# Calculated elastic constant C44, mean nearest-neighbour distance and elastic constant C11 for crystals that contain aluminium

Calculated values only: elastic constant C44, mean nearest-neighbour distance and elastic constant C11 of 15 crystals that contain aluminium, obtained with VASP at the r2SCAN level. No calculation lies behind the mean atomic mass. It is fixed by the composition in the formula.

| crystal | structure | C44 (GPa) | mean atomic mass (u) | mean nearest-neighbour distance (Å) | C11 (GPa) |
|---|---|---|---|---|---|
| AlCdPS | R3m | 27.9 | 50.61 | 2.367 | 123 |
| BaAlPb | P-6m2 | 25.8 | 123.84 | 3.083 | 74 |
| AlGa2N3 | P-3m1 | 152.4 | 34.74 | 2.071 | 549 |
| AlCdSbSe | R3m | 20.4 | 85.03 | 2.555 | 89 |
| YAl | CsCl type | 71.4 | 57.94 | 3.119 | 87 |
| TaAl | P4/mmm | 120.4 | 103.97 | 2.818 | 370 |
| HfAl3 | Cu3Au type | 82.0 | 64.86 | 2.870 | 197 |
| AlIn3As3N | P3m1 | 26.9 | 76.28 | 2.404 | 111 |
| ScAl3 | Cu3Au type | 80.5 | 31.48 | 2.889 | 194 |
| AlGaInN3 | P6_3mc | 72.8 | 42.26 | 1.944 | 300 |
| Y2AlInN4 | P-4m2 | 51.2 | 46.96 | 2.122 | 223 |
| AlIn2P3 | I-4m2 | 51.5 | 58.26 | 2.467 | 138 |
| BaAlGe | P-6m2 | 36.0 | 78.98 | 2.880 | 112 |
| Al4GaAs3P2 | I-4m2 | 62.5 | 46.44 | 2.414 | 156 |
| TiAlNi2 | Heusler | 104.9 | 48.06 | 2.532 | 239 |

Broadly, where the elastic constant C11 is higher, the elastic constant C44 is higher too. AlCdPS and YAl go against this: AlCdPS has the higher elastic constant C11 (123 GPa against 87 GPa), yet its elastic constant C44 is lower, 27.9 GPa against 71.4 GPa. Compare AlGaInN3 with HfAl3 as well. The elastic constant C11 of AlGaInN3 is higher (300 GPa vs 197 GPa), while the elastic constant C44 of AlGaInN3 is lower (72.8 GPa vs 82.0 GPa). Averaged over the 3 crystals that contain gallium, the elastic constant C44 is 95.9 GPa, against 58.2 GPa for the rest. At 152.4 GPa, the elastic constant C44 of AlGa2N3 is the highest in the set, while AlCdSbSe sits at the bottom with 20.4 GPa.